# Single layers and their ionisation energy, electron affinity and minimum direct gap

In this section I turn to 6 single layers. Their ionisation energy, electron affinity and minimum direct gap, as listed below, come from calculations with HSEsol that I carried out in the unnamed plane-wave code. The crystal structures used here had previously been relaxed with PBE.

```
crystal  ionisation energy (eV)  electron affinity (eV)  minimum direct gap (eV)
WMoS4                       6.3                   4.090                     2.23
WMoSe4                      5.7                   3.699                     1.98
WMoTe4                      5.2                   3.641                     1.53
GaHO2                       6.8                   2.635                     4.27
AlHO2                       6.8                   1.811                     5.16
BN                          6.7                   0.921                     6.06
```

By and large, ionisation energy and minimum direct gap move in the same direction in this table. Consider GaHO2 and BN. The ionisation energy is 6.8 eV for GaHO2 and 6.7 eV for BN, so GaHO2 has the higher ionisation energy. Its minimum direct gap, however, is smaller: 4.27 eV, as against 6.06 eV.